This table holds the volume per atom and Fermi velocity that I calculated for 11 crystals that contain vanadium. The calculations were done with r2SCAN in GPAW.

```
crystal               volume per atom (Å³)  mean Fermi velocity (×10⁵ m/s)
V3Ag (Cu3Au type)                     14.4                            2.36
VRuSi (half-Heusler)                  15.4                            2.37
V2Co (antifluorite)                   14.1                            2.46
VO2F (P4/mmm)                         12.5                            2.63
VGaNi2 (Heusler)                      11.9                            2.69
VCo3 (Cu3Au type)                     10.6                            3.10
VPt (Pmma)                            14.2                            3.25
TaVSiC (R3m)                          12.8                            3.58
VNi2 (Immm)                           11.2                            3.60
VCl (rock salt)                       19.1                            3.93
VIr (P4/mmm)                          13.7                            4.50
```

No clear connection between the Fermi velocity and the volume per atom shows up in these results. Of all the crystals, VCl has the largest volume per atom, at 19.1 Å³, and VCo3 has the smallest, at 10.6 Å³.